## Calculated mean nearest-neighbour distance, Fermi velocity and maximum atomic spin moment for crystals of space group P4/mmm

The table below lists mean nearest-neighbour distance, Fermi velocity and maximum atomic spin moment for 6 crystals of space group P4/mmm, calculated with TPSS in VASP.

| crystal | mean nearest-neighbour distance (Å) | mean Fermi velocity (×10⁵ m/s) | max. spin moment of an atom (μB) |
|---|---|---|---|
| Co2Cu | 2.348 | 2.39 | 1.788 |
| Mn2CoNi | 2.475 | 2.59 | 3.253 |
| Co2Pd | 2.509 | 2.72 | 2.052 |
| Mn2CoPd | 2.537 | 3.61 | 3.489 |
| Mn2CoPt | 2.538 | 3.65 | 3.427 |
| FeNi | 2.488 | 4.75 | 2.636 |

Of all entries, Mn2CoPd shows the largest maximum atomic spin moment (3.489 μB) and Co2Cu the smallest (1.788 μB). Broadly, a larger maximum atomic spin moment comes with a larger mean nearest-neighbour distance in this table, although the pattern is not strict. The tendency does not hold for Mn2CoNi and Co2Pd. Although Mn2CoNi has the larger maximum atomic spin moment, 3.253 μB compared with 2.052 μB, its mean nearest-neighbour distance of 2.475 Å is smaller than the 2.509 Å of Co2Pd. The 3 crystals that contain manganese have a mean maximum atomic spin moment of 3.390 μB, the others one of 2.159 μB. Down the group the maximum atomic spin moment neither rises nor falls all the way: Mn2CoNi 3.253 μB, Mn2CoPd 3.489 μB, Mn2CoPt 3.427 μB.